Crystals of space group R3m compared by Fermi velocity and basal-plane product of resistivity and mean free path

The values of Fermi velocity and basal-plane product of resistivity and mean free path in this table are calculated, not measured. They come from PBE runs in VASP 6.6.1 for 12 crystals of space group R3m.

```
crystal  mean Fermi velocity (×10⁵ m/s)  basal-plane product of resistivity and mean free path (×10⁻¹⁶ Ω m²)
TiAl2Cu                            3.11                                                                 12.2
TaMoN                              3.85                                                                  9.6
ZrTiC                              3.14                                                                 12.6
TiMoGe                             3.00                                                                 10.1
TiAl2Co                            2.13                                                                 11.3
AlCoCu2                            3.29                                                                 11.3
HfNbCN                             6.54                                                                  7.8
ZrNbCN                             6.51                                                                  8.3
TiNbCN                             6.15                                                                  7.2
TiAl2Ag                            2.90                                                                 13.8
TaNbCN                             7.71                                                                  7.0
WMoN                               3.88                                                                  9.7
```

The Fermi velocity tends to fall as the basal-plane product of resistivity and mean free path rises. Some crystals do not follow this. ZrTiC and TiAl2Co do not fit the tendency. The basal-plane product of resistivity and mean free path is 12.6 ×10⁻¹⁶ Ω m² for ZrTiC and 11.3 ×10⁻¹⁶ Ω m² for TiAl2Co. The Fermi velocity is 3.14 ×10⁵ m/s for ZrTiC and 2.13 ×10⁵ m/s for TiAl2Co, so the Fermi velocity of ZrTiC is higher.